## Crystals of space group Pmmm that contain sulfur: lattice parameter a and lattice parameter b

For 7 crystals of space group Pmmm that contain sulfur, the lattice parameter a and lattice parameter b were calculated in the unnamed code at the PBEsol level and are listed in the table.

```
crystal,a (Å),b (Å)
Ge4Se3S,3.89,5.513
Cd4Se3S,3.93,5.579
Pb6Te3SeS2,4.37,6.264
Pb2TeS,4.34,6.243
Pb4Se3S,4.28,6.059
Sn4Se3S,4.17,5.906
Zr3HfS8,4.38,6.169
```

Of all entries, Zr3HfS8 reaches the largest lattice parameter a with 4.38 Å, while Ge4Se3S stays at 3.89 Å, the smallest value listed. The lattice parameter a mostly follows the lattice parameter b. A crystal whose lattice parameter b is larger usually also has a larger lattice parameter a. An exception appears with Pb6Te3SeS2, whose lattice parameter b of 6.264 Å exceeds that of Zr3HfS8 (6.169 Å). Its lattice parameter a, 4.37 Å, is nevertheless smaller than that of Zr3HfS8, 4.38 Å.